For 12 crystals that contain tantalum we collect here the formation energy, density and mean nearest-neighbour distance, obtained from calculations with LDA in SIESTA 5.4.2. The mean atomic mass is not a result of the calculations. It follows directly from the chemical formula.

```
crystal,structure,mean atomic mass (u),formation energy (eV/atom),density (g/cm³),mean nearest-neighbour distance (Å)
Ta2IrW,Heusler,184.49,-0.3194,19.37,2.739
Ta3WC4,Pmmm,96.84,-0.5204,15.15,2.193
HfTaC2,C2/m,95.87,-0.9399,14.08,2.220
TaVN2,P-6,64.98,-1.7561,10.78,1.989
TaNbSi,Fmmm,100.65,-0.5963,10.73,2.577
TaNb2CN2,Immm,67.80,-1.3167,10.66,2.170
TaAlCoCu,Pmm2,82.60,-0.0800,10.56,2.410
TaNb3Sb2As2,Pmm2,106.63,-0.3768,9.42,2.656
Zr3Ta3Ge2C4,P3m1,84.15,0.0068,8.29,2.147
TaNb3O8,P2/m,48.97,-3.0176,7.10,1.986
TaNb3O8,Cmmm,48.97,-3.0159,7.10,1.999
Ta3NbS10,Pm,68.31,-0.8451,4.84,2.329
```

Of the crystals in the table, Ta2IrW has the largest mean nearest-neighbour distance, at 2.739 Å, and TaNb3O8 (P2/m) the smallest, at 1.986 Å. As a rule, crystals with a higher mean atomic mass also tend to have a larger mean nearest-neighbour distance, though the tendency is not strict. Compare Ta3WC4 with TaAlCoCu. Although Ta3WC4 has the higher mean atomic mass (96.84 u versus 82.60 u), its mean nearest-neighbour distance of 2.193 Å is smaller than that of TaAlCoCu, which is 2.410 Å.